We calculated the density and lattice parameter a of 8 crystals of space group P6_3/mmc that contain antimony with PBE, using GPAW. The results are collected in the table.

| crystal | density (g/cm³) | a (Å) |
|---|---|---|
| K3Sb | 2.27 | 6.108 |
| Na3Sb | 2.66 | 5.365 |
| Li2MgSb | 2.98 | 4.938 |
| Li3Sb | 2.98 | 4.688 |
| Rb3Sb | 3.10 | 6.418 |
| SiSb | 4.60 | 4.736 |
| NiSb | 7.03 | 4.359 |
| Hf3Sb | 12.61 | 6.227 |

The largest lattice parameter a in the table belongs to Rb3Sb, at 6.418 Å. The smallest belongs to NiSb, at 4.359 Å. Sorting the crystals by density does not bring the lattice parameter a into any recognisable order.